### Chlorine-doped crystals, calculated change in volume per atom and distance to the site's neighbours

GPAW 26.7.0 calculations with PBE+D3(BJ) gave the change in volume per atom and distance to the site's neighbours of the 13 chlorine-doped crystals set out in the table.

| crystal | crystal structure | defect | change in volume (%) | mean distance to neighbours (Å) |
|---|---|---|---|---|
| Te | P3_221 | Cl-doped, cell of 27 atoms | -1.43 | 2.897 |
| BeBr2 | Ibam | Cl-doped, cell of 30 atoms | -0.73 | 2.034 |
| TiMoS4 | P-6m2 | Cl-doped, cell of 24 atoms | -0.59 | 2.476 |
| GaSe | P6_3/mmc | Cl-doped, +2.4% biaxial strain in the (0001) plane, cell of 32 atoms | -0.42 | 2.614 |
| MoTeSe | P-6m2 | Cl-doped, cell of 24 atoms | -0.25 | 2.500 |
| Mo2TeSe2S | P3m1 | Cl-doped, +1.6% biaxial strain in the (0001) plane, cell of 24 atoms | -0.22 | 2.481 |
| ZrHf3Se4S4 | P3m1 | Cl-doped, cell of 36 atoms | -0.14 | 2.687 |
| In2SeS | P-6m2 | Cl-doped, cell of 32 atoms | -0.06 | 2.737 |
| W3Se2S4 | P3m1 | Cl-doped, cell of 36 atoms | -0.03 | 2.524 |
| Ga4TeSe3 | P3m1 | Cl-doped, cell of 32 atoms | 0.06 | 2.591 |
| Nb4Se5S3 | P3m1 | Cl-doped, cell of 36 atoms | 0.21 | 2.536 |
| WMoTe2S2 | P3m1 | Cl-doped, cell of 24 atoms | 0.42 | 2.496 |
| Mo2Se3S | P-6m2 | Cl-doped, cell of 36 atoms | 0.55 | 2.526 |

In this table there is no clear relation between change in volume per atom and distance to the site's neighbours. The change in volume per atom is largest for Cl-doped Mo2Se3S (0.55 %) and smallest for Cl-doped Te (-1.43 %). Splitting the table, the 8 crystals that contain sulfur average 0.02 % in change in volume per atom, and the rest average -0.55 %.